**Calculated elastic constant C12, lattice parameter a and Young's modulus of crystals of the Cu3Au type**

For 14 crystals of the Cu3Au type, we calculated the elastic constant C12, lattice parameter a and Young's modulus with PBEsol in the unnamed code, and the results are collected in the table below.

| crystal | C12 (GPa) | a (Å) | Young's modulus (GPa) |
|---|---|---|---|
| Be3Ni | 144.8 | 3.216 | 197.90 |
| Co3Rh | 184.2 | 3.568 | 287.45 |
| VRh3 | 202.8 | 3.755 | 440.38 |
| Ir3Si | 257.8 | 3.791 | 392.49 |
| AgRu3 | 202.4 | 3.837 | 313.85 |
| Zn3Au | 102.7 | 3.878 | 68.23 |
| GaPt3 | 200.4 | 3.890 | 251.66 |
| Ti3Zn | 89.8 | 3.960 | 150.88 |
| CoAu3 | 160.0 | 3.966 | 32.64 |
| YPt3 | 152.4 | 4.063 | 227.57 |
| LaGa3 | 43.6 | 4.395 | 91.52 |
| Mg3Cd | 35.5 | 4.402 | 44.98 |
| Mg3Sc | 42.8 | 4.480 | 46.02 |
| MgIn3 | 41.0 | 4.569 | 26.33 |

Among the crystals listed, the largest lattice parameter a is found for MgIn3, at 4.569 Å, while Be3Ni has the smallest, at 3.216 Å. Across the table, lattice parameter a and Young's modulus broadly move in opposite directions. One departure from this trend involves AgRu3 and Be3Ni: although the lattice parameter a of AgRu3 is larger (3.837 Å versus 3.216 Å), its Young's modulus, 313.85 GPa, is higher than that of Be3Ni, 197.90 GPa. In YPt3 and Zn3Au we find one more exception: YPt3 has the larger lattice parameter a (4.063 Å vs. 3.878 Å), while its Young's modulus is higher (227.57 GPa vs. 68.23 GPa).